### Crystals that contain sulfur: maximum zone-centre phonon frequency without LO shift, minimum optical phonon frequency and formation energy

This table covers 11 crystals that contain sulfur. Its columns hold the maximum zone-centre phonon frequency without LO shift, minimum optical phonon frequency and formation energy, which we obtain from LDA calculations in GPAW 26.7.0.

| crystal | max. phonon at Γ, no LO shift (cm⁻¹) | min. optical phonon at Γ (cm⁻¹) | formation energy (eV/atom) |
|---|---|---|---|
| TiS (WC type) | 397.5 | 357.02 | −1.778 |
| BaSnS2 (R-3m) | 235.9 | 41.27 | −1.312 |
| NbS (NiAs type) | 408.2 | 158.91 | −1.255 |
| AlCuSeS (R3m) | 529.6 | 53.32 | −0.709 |
| BeHgS2 (P-4m2) | 543.3 | 70.88 | −0.667 |
| Ga2SeS (R3m) | 346.6 | 63.76 | −0.628 |
| Cd2SnS3 (P-3m1) | 259.2 | 69.94 | −0.586 |
| Pb3SeS2 (P-3m1) | 233.1 | 15.08 | −0.584 |
| GaBS2 (P-6m2) | 974.5 | 30.12 | −0.443 |
| PdPtSe2S2 (P2_1/c) | 428.5 | 10.98 | −0.337 |
| Ge3SeS2 (P-3m1) | 258.8 | −79.27 | −0.323 |

The formation energy and the minimum optical phonon frequency mostly move in opposite directions in this table. Compare BeHgS2 and BaSnS2. The formation energy of BeHgS2 is higher, −0.667 eV/atom against −1.312 eV/atom, but its minimum optical phonon frequency is higher: 70.88 cm⁻¹ against 41.27 cm⁻¹. The formation energy is highest for Ge3SeS2 and lowest for TiS: −0.323 eV/atom against −1.778 eV/atom. We write imaginary phonon frequencies here with a minus sign. Any such entry indicates that this form of the structure is unstable.